Computed maximum shift of a host atom and defect formation energy for point defects in crystals that contain lithium

For 14 point defects in crystals that contain lithium, the maximum shift of a host atom and defect formation energy were calculated with PET-OMAD-S using UPET 0.3.1, and the results are given in the table.

```
crystal	crystal structure	defect	max. shift of a host atom (Å)	defect formation energy (eV)
LiTi2S4	spinel	Ti vacancy, cell of 27 atoms	0.18	4.39
Li2InIr	F-43m	In vacancy, cell of 31 atoms	0.85	2.51
LiIn2CuSe4	I-4	Cu-on-Li antisite, cell of 32 atoms	0.10	1.75
LiPd7	Fm-3m	Pd vacancy (next to 2 Li and 10 Pd), cell of 31 atoms	0.06	1.47
Li3Pb	Fm-3m	Li-on-Pb antisite, cell of 32 atoms	0.14	1.44
Li2MgSi	P-43m	Si-on-Mg antisite (next to 8 Li, 2 Mg and 4 Si), cell of 32 atoms	0.13	1.37
LiAg2	P2/m	Li vacancy, cell of 23 atoms	0.06	1.25
Li3Ga2	R-3m	Ga vacancy, cell of 34 atoms	2.18	1.23
Li2Si	R-3m	Si-on-Li antisite (11-fold site), cell of 24 atoms	0.23	0.71
Li2Mg3Au	P-3m1	Mg vacancy (14-fold site), cell of 35 atoms	2.23	0.65
LiHg	CsCl type	H interstitial, cell of 33 atoms	0.31	0.43
LiRh2Si2	P4/mbm	Li-on-Si antisite, cell of 30 atoms	0.17	0.33
LiPd2Ge	Heusler	Li-on-Pd antisite, cell of 32 atoms	0.04	0.26
CaLi2	cubic Laves	H interstitial, cell of 25 atoms	0.16	-0.68
```

Values of the maximum shift of a host atom range from 0.04 Å for the Li-on-Pd antisite in LiPd2Ge to 2.23 Å for the Mg vacancy in Li2Mg3Au. No clear relation between defect formation energy and maximum shift of a host atom is apparent in this table. Despite almost equal defect formation energies, 1.25 eV for the Li vacancy in LiAg2 and 1.23 eV for the Ga vacancy in Li3Ga2, the two differ markedly in maximum shift of a host atom: 0.06 Å against 2.18 Å.